**Crystals of space group P3m1 compared by effective hole mass, effective electron mass and density**

Each row of the table belongs to one of 12 crystals of space group P3m1 and gives effective hole mass, effective electron mass and density, calculated with revTPSS in VASP.

| crystal | hole mass (mₑ) | electron mass (mₑ) | density (g/cm³) |
|---|---|---|---|
| ScAlN2 | 2.70 | 1.21 | 3.31 |
| ScBN2 | 1.13 | 0.89 | 3.37 |
| Y2CdSe4 | 1.82 | 0.81 | 4.25 |
| LuYO3 | 0.80 | 0.44 | 7.97 |
| MgPbTeSe | 0.48 | 0.43 | 5.19 |
| Mg4SiSnO8 | 3.19 | 0.41 | 3.87 |
| Ga2CS | 0.32 | 0.39 | 4.74 |
| Al3AsP2 | 0.33 | 0.31 | 2.82 |
| GaAlN2 | 0.59 | 0.22 | 4.70 |
| MgZnSe2 | 0.37 | 0.14 | 4.19 |
| Al3Sb2As | 0.21 | 0.12 | 4.05 |
| InAlN2 | 0.32 | 0.11 | 5.39 |

The effective electron mass is largest for ScAlN2 (1.21 mₑ) and smallest for InAlN2 (0.11 mₑ). Crystals with a larger effective electron mass mostly have a larger effective hole mass as well, though not without exceptions. ScBN2 runs against this: its effective electron mass is larger than that of Mg4SiSnO8 (0.89 mₑ against 0.41 mₑ), yet its effective hole mass, 1.13 mₑ, is smaller than the 3.19 mₑ of Mg4SiSnO8.